### Defect formation energy, outward shift of the neighbours and maximum shift of a host atom of point defects in crystals that contain aluminium, calculated values

The table lists 10 point defects in crystals that contain aluminium. For each, the defect formation energy, outward shift of the neighbours and maximum shift of a host atom come from MACE-MPA-0 calculations run in MACE 0.3.16.

| crystal | crystal structure | defect | defect formation energy (eV) | mean outward shift of neighbours (Å) | max. shift of a host atom (Å) |
|---|---|---|---|---|---|
| Al2In2PN3 | Pm | Al-on-In antisite (next to 2 N and 2 P), −2.4% biaxial strain in the (001) plane, cell of 32 atoms | −3.0 | −0.2 | 0.3 |
| Sc3AlGaN5 | I4mm | Sc-on-Al antisite, cell of 50 atoms | −2.4 | 0.1 | 0.1 |
| Al3InP4 | P-43m | In-on-Al antisite, cell of 32 atoms | 0.9 | 0.1 | 0.1 |
| Lu2Al3Fe | R-3m | Fe vacancy, cell of 23 atoms | 1.0 | 0.1 | 0.1 |
| Al3Ga3Fe2 | P2/m | Ga vacancy (site 1 of 3), cell of 31 atoms | 1.8 | 0.0 | 0.3 |
| Al2In2AsP3 | Amm2 | As-on-Al antisite (next to 4 P), cell of 32 atoms | 2.2 | 0.1 | 0.1 |
| AlSb | wurtzite | Sb vacancy, −0.75% biaxial strain in the (0001) plane, cell of 35 atoms | 2.4 | −0.6 | 0.7 |
| AlGa4As5 | R3m | Ga vacancy (site 3 of 4), cell of 29 atoms | 2.7 | −0.2 | 0.2 |
| Al3AsN2 | Imm2 | As-on-N antisite, cell of 30 atoms | 3.5 | 0.4 | 0.5 |
| Al2Ru | I4/mmm | Al-on-Ru antisite, −0.5% biaxial strain in the (001) plane, cell of 27 atoms | 4.1 | 0.0 | 0.1 |

Across these crystals, the defect formation energy says little about the maximum shift of a host atom. For the 3 crystals that contain nitrogen, the defect formation energy averages −0.6 eV. The remaining crystals average 2.2 eV.

The defects are neutral, and their energies are for atoms exchanged with the pure elements.